Here we compare 6 crystals that contain sulfur. We calculate their band gap and effective electron mass with SCAN, using VASP. The structures come from an earlier relaxation with PBE. The formula gives the mean atomic mass directly, independent of the calculations.

| crystal | structure | band gap (eV) | electron mass (mₑ) | mean atomic mass (u) |
|---|---|---|---|---|
| CdPbTeS | R3m | 0.475 | 0.19 | 120 |
| CrAgSeS | R3m | 0.969 | 0.45 | 68 |
| Mg2Hg3Te4S | Cm | 0.298 | 0.05 | 119 |
| NaBS2 | R3m | 0.874 | 0.23 | 24 |
| Hf4SN4O | Cm | 3.371 | 1.12 | 82 |
| Bi2S3 | Pnma | 1.526 | 0.34 | 103 |

The band gap is largest for Hf4SN4O and smallest for Mg2Hg3Te4S: 3.371 eV against 0.298 eV. Where the band gap is larger, the effective electron mass tends to be larger too. The tendency fails for Bi2S3 against CrAgSeS: the band gap of Bi2S3 is larger (1.526 eV versus 0.969 eV), and still its effective electron mass is smaller (0.34 mₑ versus 0.45 mₑ).